## Crystals of space group Amm2 that contain phosphorus and their calculated mean nearest-neighbour distances

What you see in the table are the mean nearest-neighbour distances of 9 crystals of space group Amm2 that contain phosphorus, calculated with WC using SIESTA. The mean atomic mass is just the formula's atomic masses averaged, so it is not an output of the calculations.

| crystal | mean atomic mass (u) | mean nearest-neighbour distance (Å) |
|---|---|---|
| In4Sb3P | 106.94 | 2.708 |
| AlIn3Sb3P | 95.96 | 2.624 |
| GaIn3Sb3P | 101.30 | 2.619 |
| K2Ta2P3Cl3 | 63.94 | 2.619 |
| Li2Ta2P3Cl3 | 57.51 | 2.523 |
| Ta2Au2P3Cl3 | 95.51 | 2.479 |
| Ga4SbP3 | 61.70 | 2.405 |
| Al3InP4 | 39.96 | 2.398 |
| Ta2Cu2P3Cl3 | 68.83 | 2.395 |

If you scan the mean nearest-neighbour distance column, the top value belongs to In4Sb3P with 2.708 Å and the bottom value to Ta2Cu2P3Cl3 with 2.395 Å. The mean nearest-neighbour distance and the mean atomic mass mostly go up together here. Where the mean nearest-neighbour distance is larger, the mean atomic mass is usually higher too.

One pair that breaks the pattern is Li2Ta2P3Cl3 and Ta2Cu2P3Cl3. The mean nearest-neighbour distance of Li2Ta2P3Cl3 is 2.523 Å and that of Ta2Cu2P3Cl3 is 2.395 Å, yet the mean atomic mass of Li2Ta2P3Cl3, 57.51 u, is lower than the 68.83 u of Ta2Cu2P3Cl3. There is a further exception when you compare K2Ta2P3Cl3 with Ta2Au2P3Cl3. The mean nearest-neighbour distance of K2Ta2P3Cl3 is larger (2.619 Å versus 2.479 Å). Its mean atomic mass is nevertheless lower, 63.94 u against 95.51 u for Ta2Au2P3Cl3. AlIn3Sb3P (2.624 Å) and K2Ta2P3Cl3 (2.619 Å) are close in mean nearest-neighbour distance. In mean atomic mass they are clearly apart, at 95.96 u and 63.94 u.